Crystals that contain oxygen: calculated density, volume per atom and band gap

Calculated density, volume per atom and band gap are given below for 13 crystals that contain oxygen. All values were obtained with PBEsol using VASP. The band gaps here come from PBEsol, which usually underestimates them compared with measurement.

| crystal | density (g/cm³) | volume per atom (Å³) | band gap (eV) |
|---|---|---|---|
| Li6PClO5 (F-43m) | 2.3 | 10.659 | 5.45 |
| SiGePb2O8 (P3m1) | 3.6 | 24.573 | 0.00 |
| SiGePb2O8 (P3) | 4.3 | 20.667 | 1.31 |
| InPN2O (Cm) | 4.8 | 13.242 | 2.26 |
| ZrNb3O8 (C222) | 5.6 | 12.261 | 0.00 |
| MgCd3O4 (P3m1) | 5.8 | 15.219 | 0.00 |
| Zn4SiSnO8 (C2/m) | 5.9 | 10.733 | 1.29 |
| Cu5Ag3O4 (Cm) | 6.9 | 14.100 | 0.31 |
| Nd2TeO2 (I4/mmm) | 7.5 | 19.781 | 0.00 |
| Ba3Hf2TiO9 (P-3m1) | 7.7 | 13.742 | 2.59 |
| HfTiO4 (P4/nbm) | 7.9 | 10.225 | 2.96 |
| CdHgO2 (R3m) | 8.4 | 17.005 | 0.00 |
| WPbO4 (I4_1/a) | 8.5 | 14.817 | 3.07 |

The band gap shows no obvious dependence on the density across the table. The density ranges from 2.3 g/cm³ for Li6PClO5 to 8.5 g/cm³ for WPbO4.

The 3 crystals that contain silicon have a mean density of 4.6 g/cm³. For the remainder the mean is 6.5 g/cm³. The density of CdHgO2, 8.4 g/cm³, is close to that of WPbO4, 8.5 g/cm³. Their band gap, however, is quite different, at 0.00 eV and 3.07 eV.